**Crystals that contain tellurium: elastic constant C12 and minimum optical phonon frequency**

Calculated with PBE in GPAW 26.7.0, the elastic constant C12 and minimum optical phonon frequency of 14 crystals that contain tellurium are collected in the table below.

| crystal | structure | C12 (GPa) | min. optical phonon at Γ (cm⁻¹) |
|---|---|---|---|
| ZrMoTe8 | P422 | 13 | 57.69 |
| NbTe4 | P4/mcc | 14 | 64.92 |
| LiInTe2 | I-42d | 18 | 43.48 |
| CaGa2GeTe | P6_3mc | 22 | 30.58 |
| NaScTeS | R3m | 24 | 111.53 |
| MgTe | wurtzite | 28 | 39.57 |
| MgCd3Te2Se2 | P3m1 | 30 | 25.35 |
| CdPbTe2 | R-3m | 31 | 34.48 |
| Hg4Te3Se | P-43m | 32 | 16.45 |
| BeTe | wurtzite | 33 | 67.80 |
| Zn2TeSe | R3m | 33 | 47.16 |
| ZnHgTeS | R3m | 33 | 31.81 |
| Cd3TeSeS | P3m1 | 33 | 28.50 |
| YTe | WC type | 40 | 153.18 |

The elastic constant C12 ranges from 13 GPa for ZrMoTe8 to 40 GPa for YTe. In this table, the minimum optical phonon frequency and the elastic constant C12 show no clear relation.